**Worked example: maximum atomic spin moments of crystals of three elements**

The maximum atomic spin moments of 19 crystals of three elements were calculated with PBEsol in SIESTA, and the results are collected in the following table. The calculations were done on structures relaxed beforehand with a separate method, PBE. The mean atomic mass is simply obtained from the formula of each crystal, not from the calculations.

```
crystal    structure  max. spin moment of an atom (μB)  mean atomic mass (u)
TiIn3N4        Pm-3m                             0.786                 56.04
Fe2SeS        P2_1/m                             2.630                 55.68
ScFeO3           R-3                             3.968                 29.76
Fe2Ni3Pt3      P-4m2                             3.191                109.13
Al7Co4Ag3       P3m1                             1.149                 53.44
TiNbO4         I-4m2                             0.443                 34.13
HfV3O8          Cmmm                             1.040                 38.28
CoNi3Cu8       Pm-3m                             1.557                 61.95
NbMnP           Pnma                             1.154                 59.61
CrBiO4          Cmcm                             1.215                 54.16
Ta3Cr3C4        P3m1                             1.494                 74.69
Cs2MnS2         Ibam                             4.325                 76.98
HfFe2O4       spinel                             3.583                 50.60
Fe3HgC         Pm-3m                             2.253                 76.03
ZnFe3C         Pm-3m                             1.478                 48.99
Cr2MoN3        P-62c                             0.822                 40.33
Nb3Co5Ni3         Cm                             0.640                 68.13
CrAgO2          R-3m                             2.812                 47.97
Mn3NiN         P-4m2                             2.703                 47.50
```

The maximum atomic spin moment ranges from 0.443 μB for TiNbO4 up to 4.325 μB for Cs2MnS2. If we compare the mean atomic mass with the maximum atomic spin moment, no clear pattern emerges from these crystals.

If we split the table, the 3 crystals that contain niobium come to a mean maximum atomic spin moment of 0.746 μB, and the remaining ones to 2.188 μB. Although the mean atomic mass of Cs2MnS2 (76.98 u) is close to that of Fe3HgC (76.03 u), the two crystals differ clearly in maximum atomic spin moment, with 4.325 μB and 2.253 μB.